## Calculated bulk modulus, elastic constant C13, volume per atom and elastic constant C33 for crystals that contain palladium

What follows is a table of bulk modulus, elastic constant C13, volume per atom and elastic constant C33 for 20 crystals that contain palladium, computed with PET-OMat-S in UPET 0.3.1.

```
crystal                bulk modulus (GPa)  C13 (GPa)  volume per atom (Å³)  C33 (GPa)
ZrPdTe4 (P-3m1)                        30      18.49                 28.55         28
PdPt3Bi8 (R-3)                         68      60.06                 26.60         85
CaPd4O8 (R-3m)                         80      46.37                 14.53         88
Pd4Se3S5 (R3)                          86      68.47                 18.72        125
NiPd2IrSi2 (P3m1)                     150     139.63                 14.36        127
CuPdSn2 (P-3m1)                        87      69.72                 20.04        129
NiPdTeSe (P3m1)                       101      85.78                 18.71        133
In2AgAuPd2 (P-6m2)                    102      52.54                 18.33        163
In2AuPd2 (P3m1)                        93      67.52                 20.04        172
Mn2NiPd (P4/mmm)                      132     132.61                 13.65        175
La2Al3Ga3Pd4 (P6/mmm)                 101      71.03                 18.79        181
Ni3PdSiGe (P3m1)                      170     114.37                 12.32        200
Fe3Pd3Pt2 (P-4m2)                     142     109.71                 14.35        201
Pd3Pt3Si2Ge (P-62m)                   180     141.61                 15.16        206
Ti2PdSi2 (P4/mbm)                     152     103.44                 14.89        210
PdIrSi2 (P4/mmm)                      178     157.66                 13.90        212
InPd4 (P-6m2)                         127     110.70                 16.67        229
CaHfPd10 (P6/mmm)                     134      82.17                 17.74        243
FePd9 (P-6m2)                         157     111.00                 15.08        257
CoNi4Pd5 (P-6m2)                      177     126.25                 13.32        287
```

The bulk modulus and the elastic constant C13 mostly move together in this table, with a higher bulk modulus usually meaning a higher elastic constant C13. Compare In2AgAuPd2 with CuPdSn2: the bulk modulus is 102 GPa for In2AgAuPd2 and 87 GPa for CuPdSn2, so In2AgAuPd2 has the higher bulk modulus. Even so, its elastic constant C13 of 52.54 GPa is lower than the 69.72 GPa of CuPdSn2. The 5 crystals that contain silicon have a mean bulk modulus of 166 GPa, the others one of 108 GPa.